The defect formation energy and maximum gap near the Fermi level of 7 point defects in crystals that contain indium were computed at the PBEsol level with Quantum ESPRESSO. The table below collects the results.

\begin{tabular}{lrrrr}
\hline
crystal & crystal structure & defect & defect formation energy (eV) & max. gap near the Fermi level (eV) \\
\hline
AlGaIn4As2P4 & C222 & As-on-P antisite, cell of 24 atoms & 0.119 & 0.576 \\
ScZnInO4 & R3m & In-on-Zn antisite, cell of 49 atoms & 0.554 & 1.770 \\
GaInO3 & R-3 & Ga vacancy, cell of 39 atoms & 9.641 & 1.470 \\
AlGa2In2P5 & Cm & P vacancy (next to 1 Al, 2 Ga and 1 In), cell of 29 atoms & 3.237 & 0.551 \\
InCl & Cmcm & Cl vacancy, cell of 23 atoms & 1.207 & 0.696 \\
GaInP2 & R3m & P-on-In antisite, cell of 28 atoms & 1.686 & 0.600 \\
YScInN3 & Imm2 & Sc-on-In antisite, cell of 30 atoms & -4.436 & 1.016 \\
\hline
\end{tabular}

The defect formation energy showed no clear dependence on maximum gap near the Fermi level across the table. The defects were neutral, and their energies were for atoms exchanged with the pure elements.